**Crystals of space group Fd-3m: volume per atom and longitudinal speed of sound**

Using UPET 0.3.1 with PET-MAD-S 1.6, the volume per atom and longitudinal speed of sound were calculated for 15 crystals of space group Fd-3m. The table shows the results.

| crystal | volume per atom (Å³) | longitudinal speed of sound (km/s) |
|---|---|---|
| Pb2SeS | 28.13 | 3.3 |
| SnSe2 | 27.03 | 3.5 |
| HfS2 | 23.14 | 3.9 |
| SrSnSe2 | 29.38 | 4.1 |
| Al3Te4 | 28.27 | 4.1 |
| WS2 | 17.79 | 4.2 |
| SnS2 | 23.58 | 4.5 |
| Nb | 18.63 | 5.0 |
| V2Pb2O7 | 12.22 | 5.4 |
| TiS2 | 19.60 | 5.5 |
| TaNbC2 | 11.22 | 6.0 |
| Al3S4 | 18.20 | 6.9 |
| ZrNbN2 | 11.48 | 6.9 |
| CaMgS2 | 20.26 | 7.0 |
| LiAl | 15.89 | 7.4 |

The longitudinal speed of sound ranges from 3.3 km/s for Pb2SeS to 7.4 km/s for LiAl. On the whole, the volume per atom is smaller where the longitudinal speed of sound is higher. Against this tendency, CaMgS2 has a higher longitudinal speed of sound than V2Pb2O7 (7.0 km/s against 5.4 km/s) and still a larger volume per atom (20.26 Å³ against 12.22 Å³). Although ZrNbN2 and CaMgS2 match closely in longitudinal speed of sound, at 6.9 km/s and 7.0 km/s, their volume per atom is clearly different, 11.48 Å³ against 20.26 Å³.